### Density, band gap and volume per atom for crystals that contain selenium

Below are density, band gap and volume per atom for 14 crystals that contain selenium. The values were computed with r2SCAN, using GPAW. The mean atomic mass is not a calculated result. It follows from the formula.

```
crystal       structure  density (g/cm³)  mean atomic mass (u)  band gap (eV)  volume per atom (Å³)
ScCuSeS            Pmm2            4.043                 54.88          1.357                22.539
Mg3ZnSe4         P4/mmm            4.688                 56.77          0.803                20.110
Mg3ZnSe4           Cmmm            4.691                 56.77          0.920                20.098
LiSbSe2              Cm            4.889                 71.66          0.352                24.337
Zn2Cd2Te2SeS       Pmm2            5.445                 90.23          0.996                27.515
CdCu2SnTeSe3       Ama2            5.779                 90.34          0.000                25.960
CsBiSe2            R-3m            6.043                124.96          1.319                34.334
HfZnCu2Se4        I-42m            6.207                 85.86          1.175                22.971
Cd2Hg2SeS3         Pmm2            6.239                100.14          0.499                26.653
InAgSe2            R-3m            7.013                 95.16          0.000                22.530
TlSbSe2            R-3m            7.019                121.02          0.000                28.629
Cd3PtTeSe3       P4/mmm            8.221                112.10          0.000                22.644
HgPbSeS          P4/mmm            8.569                129.71          0.000                25.135
Au2Se             Pn-3m            9.162                157.64          2.011                28.571
```

- The largest volume per atom belongs to CsBiSe2, at 34.334 Å³. The smallest belongs to Mg3ZnSe4 (Cmmm), at 20.098 Å³.
- In most cases, the higher the mean atomic mass, the larger the volume per atom.
- InAgSe2 and LiSbSe2 depart from this. The mean atomic mass of InAgSe2 is higher (95.16 u against 71.66 u), but its volume per atom is smaller (22.530 Å³ against 24.337 Å³).